## Calculated values of volume per atom, density and formation energy for crystals that contain nickel

We calculated the volume per atom, density and formation energy of 15 crystals that contain nickel with PET-OMat-S as implemented in UPET 0.3.1, and the values are collected in the table. The values of mean atomic mass were taken from the formulas and were not part of the computed results.

```
crystal,volume per atom (Å³),density (g/cm³),formation energy (eV/atom),mean atomic mass (u)
MnAl5Co2NiPt (Pm),12.50,7.462,-0.601,56
Al2Ni5Pt (I4/mmm),11.98,9.401,-0.490,68
Ga3Ni2 (P-3m1),14.09,7.696,-0.402,65
Al3NiCu3 (Cm),12.72,6.162,-0.301,47
TaNiSi2 (Pmm2),14.12,8.696,-0.280,74
MnFeNi2Ge2 (P-6m2),12.39,8.344,-0.197,62
Mn2Ni2N (Cmmm),10.68,7.504,-0.177,48
ZnNi3N (Pm-3m),10.60,8.004,-0.170,51
Al3NiCu2 (Fmm2),13.67,5.401,-0.161,44
Fe3CoNi8 (Pmmm),11.00,8.754,-0.080,58
NiCu5 (C2/m),11.57,9.001,0.001,63
Co2NiRh (Pmm2),11.80,9.830,0.024,70
Co3NiCu (Imm2),11.02,9.008,0.055,60
In2NiAg (P3m1),19.64,8.374,0.152,99
NiMo2 (fluorite),15.76,8.800,0.674,84
```

The density ranged from 5.401 g/cm³ for Al3NiCu2 to 9.830 g/cm³ for Co2NiRh. The density tended to be higher where the mean atomic mass was higher, with some exceptions.

Compared with Co3NiCu, In2NiAg had a higher mean atomic mass (99 u against 60 u) but a lower density (8.374 g/cm³ against 9.008 g/cm³), contrary to the trend. In2NiAg has heavier atoms than Co3NiCu but is still less dense. The reason is that its atoms take up more room, at 19.64 Å³ per atom compared with 11.02 Å³. A mean density of 7.106 g/cm³ was found for the 4 crystals that contain aluminium, against 8.546 g/cm³ for the others.